For 8 crystals that contain nitrogen, the volume per atom and formation energy were calculated with PET-OMat-S, using UPET, and the results are collected in the following table. It should be kept in mind that the mean atomic mass is determined by the formula, not by the calculations.

```
crystal           volume per atom (Å³)  mean atomic mass (u)  formation energy (eV/atom)
TaNbN2 (P2/m)                     11.0                 75.47                      -0.941
Hf3N2 (R3m)                       14.0                112.70                      -1.425
MgZnIN (R3m)                      17.5                 57.65                      -0.297
Y3Sc2BN6 (P3m1)                   12.1                 37.62                      -1.175
AlGa2N3 (Pm)                      11.4                 34.74                      -0.824
ZrHfMo2N4 (C2)                    10.9                 64.71                      -1.005
Sc2AlGaN4 (Pmmm)                  10.5                 30.33                      -1.184
RuWCN (P-6m2)                     10.3                 77.73                       0.308
```

The volume per atom ranges from 10.3 Å³ for RuWCN to 17.5 Å³ for MgZnIN. No clear relation between the volume per atom and the formation energy is evident in this table. A similar volume per atom does not guarantee a similar formation energy: Sc2AlGaN4 and RuWCN, at 10.5 Å³ and 10.3 Å³, have a formation energy of -1.184 eV/atom and 0.308 eV/atom respectively.